Crystals that contain calcium: band gaps

For 9 crystals that contain calcium, the band gaps were calculated at the WC level using GPAW. The results are collected in the following table. All structures had been relaxed with PBEsol before these calculations were made. The mean atomic mass is not a result of the calculations. It follows directly from the chemical formula.

| crystal | mean atomic mass (u) | band gap (eV) |
|---|---|---|
| Ca2ZrTiO6 (P4/mmm) | 31.52 | 2.41 |
| SrCaTiMnO6 (Pmmm) | 32.65 | 0.21 |
| Ca4PdO6 (R-3c) | 32.98 | 1.88 |
| SrCaF4 (R-3m) | 33.95 | 6.96 |
| CaMg2As2 (P-3m1) | 47.71 | 1.16 |
| Ca2Si2As2PBr3 (Cm) | 55.69 | 0.00 |
| CaCdGe (P-62m) | 75.04 | 0.00 |
| CaCdSn (P-62m) | 90.40 | 0.00 |
| CaCdPb (P-62m) | 119.90 | 0.00 |

As a rule, though not without exception, a crystal with a higher mean atomic mass has a smaller band gap. The trend does not hold for every pair. SrCaF4 has the higher mean atomic mass (33.95 u against 32.65 u), yet its band gap is larger than that of SrCaTiMnO6 (6.96 eV against 0.21 eV). The 3 crystals that contain cadmium have a mean band gap of 0.00 eV. The others have a mean of 2.10 eV.

Calculations with WC usually yield band gaps that are smaller than measured.